# Lattice parameter c, bulk modulus, minimum optical phonon frequency and volume per atom across crystals of space group P4_2/mnm that contain oxygen

What follows are the calculated lattice parameter c, bulk modulus, minimum optical phonon frequency and volume per atom of 8 crystals of space group P4_2/mnm that contain oxygen. The method was PET-MAD-S 1.6, and the program was UPET 0.3.1.

| crystal | c (Å) | bulk modulus (GPa) | min. optical phonon at Γ (cm⁻¹) | volume per atom (Å³) |
|---|---|---|---|---|
| HfO2 | 3.230 | 223.47 | 100.5 | 12.526 |
| SnO2 | 3.206 | 201.46 | 116.4 | 12.083 |
| MgO | 3.271 | 113.82 | 109.0 | 12.365 |
| GeO2 | 2.870 | 236.98 | 169.9 | 9.315 |
| ZrO2 | 3.256 | 206.17 | 105.2 | 12.861 |
| ZnO | 3.254 | 137.57 | 51.0 | 12.307 |
| CdO | 3.638 | 95.57 | 32.1 | 16.925 |
| SiO2 | 2.666 | 288.94 | 233.2 | 7.792 |

Of all the crystals here, SiO2 has the highest bulk modulus, at 288.94 GPa. CdO has the lowest, at 95.57 GPa. Crystals with a higher bulk modulus tend to have a smaller lattice parameter c.

HfO2 and SnO2 break the pattern. The bulk modulus of HfO2, 223.47 GPa, is higher than the 201.46 GPa of SnO2. Even so, its lattice parameter c is larger: 3.230 Å against 3.206 Å. The series SiO2 288.94 GPa, GeO2 236.98 GPa, SnO2 201.46 GPa swaps one element for the next one down its group. Each swap lowers the bulk modulus.